## Point defects in crystals that contain vanadium: defect formation energy and maximum shift of a host atom

Calculated values (PET-OMat-S, UPET 0.3.1) of the defect formation energy and maximum shift of a host atom are tabulated for 18 point defects in crystals that contain vanadium.

```json
[
  {"crystal": "NbVC2", "crystal structure": "P-6m2", "defect": "V vacancy, cell of 35 atoms", "defect formation energy (eV)": 5.68, "max. shift of a host atom (Å)": 0.28},
  {"crystal": "Ti3VSi4", "crystal structure": "Pmmm", "defect": "Si-on-V antisite, cell of 32 atoms", "defect formation energy (eV)": 0.97, "max. shift of a host atom (Å)": 0.22},
  {"crystal": "Ta3Nb2VN6", "crystal structure": "P3", "defect": "N vacancy (next to 1 Nb, 3 Ta and 1 V), cell of 35 atoms", "defect formation energy (eV)": 2.56, "max. shift of a host atom (Å)": 0.07},
  {"crystal": "TaNbVC3", "crystal structure": "C2/m", "defect": "C vacancy (next to 2 Nb, 1 Ta and 3 V), cell of 23 atoms", "defect formation energy (eV)": -0.27, "max. shift of a host atom (Å)": 0.13},
  {"crystal": "VCo4Ni3Si4", "crystal structure": "Pm", "defect": "Si-on-Ni antisite (site 3 of 3), cell of 24 atoms", "defect formation energy (eV)": 0.33, "max. shift of a host atom (Å)": 0.26},
  {"crystal": "VWMoSi6", "crystal structure": "Fmm2", "defect": "W-on-Si antisite (next to 3 Mo, 5 Si, 1 V and 1 W), cell of 27 atoms", "defect formation energy (eV)": 2.52, "max. shift of a host atom (Å)": 0.15},
  {"crystal": "VMnB4", "crystal structure": "Pmmm", "defect": "Mn vacancy, cell of 23 atoms", "defect formation energy (eV)": 1.33, "max. shift of a host atom (Å)": 0.04},
  {"crystal": "V6Ni16Si7", "crystal structure": "Fm-3m", "defect": "Ni-on-Si antisite (site 2 of 2), cell of 29 atoms", "defect formation energy (eV)": 2.87, "max. shift of a host atom (Å)": 0.03},
  {"crystal": "TaV2", "crystal structure": "cubic Laves", "defect": "N interstitial, cell of 25 atoms", "defect formation energy (eV)": -1.13, "max. shift of a host atom (Å)": 0.51},
  {"crystal": "VCu3S4", "crystal structure": "I-42m", "defect": "V vacancy, cell of 31 atoms", "defect formation energy (eV)": 4.74, "max. shift of a host atom (Å)": 0.14},
  {"crystal": "TiNb2VN4", "crystal structure": "P-3m1", "defect": "Nb-on-V antisite, cell of 32 atoms", "defect formation energy (eV)": 0.22, "max. shift of a host atom (Å)": 0.06},
  {"crystal": "Ta2V3Mn", "crystal structure": "R-3m", "defect": "V vacancy, cell of 23 atoms", "defect formation energy (eV)": 2.99, "max. shift of a host atom (Å)": 0.10},
  {"crystal": "V5Si3", "crystal structure": "P6_3/mcm", "defect": "C interstitial, cell of 33 atoms", "defect formation energy (eV)": -2.39, "max. shift of a host atom (Å)": 0.06},
  {"crystal": "V13Ni3", "crystal structure": "P4/mmm", "defect": "Ni vacancy (site 2 of 3), cell of 31 atoms", "defect formation energy (eV)": 2.07, "max. shift of a host atom (Å)": 0.13},
  {"crystal": "Li6VCl8", "crystal structure": "Fm-3m", "defect": "Li vacancy, cell of 29 atoms", "defect formation energy (eV)": 1.95, "max. shift of a host atom (Å)": 0.13},
  {"crystal": "Nb2VCN2", "crystal structure": "I4/mmm", "defect": "C vacancy, cell of 29 atoms", "defect formation energy (eV)": 0.10, "max. shift of a host atom (Å)": 0.10},
  {"crystal": "TiVSi4", "crystal structure": "P2/c", "defect": "V vacancy, cell of 23 atoms", "defect formation energy (eV)": 3.48, "max. shift of a host atom (Å)": 0.12},
  {"crystal": "VW4Si7Ge3", "crystal structure": "Cm", "defect": "Si vacancy (site 3 of 7), cell of 29 atoms", "defect formation energy (eV)": 2.17, "max. shift of a host atom (Å)": 0.12}
]
```

Maximum shift of a host atom: maximum for the N interstitial in TaV2 (0.51 Å), minimum for the Ni-on-Si antisite in V6Ni16Si7 (0.03 Å). The maximum shift of a host atom does not follow the defect formation energy in any clear way here.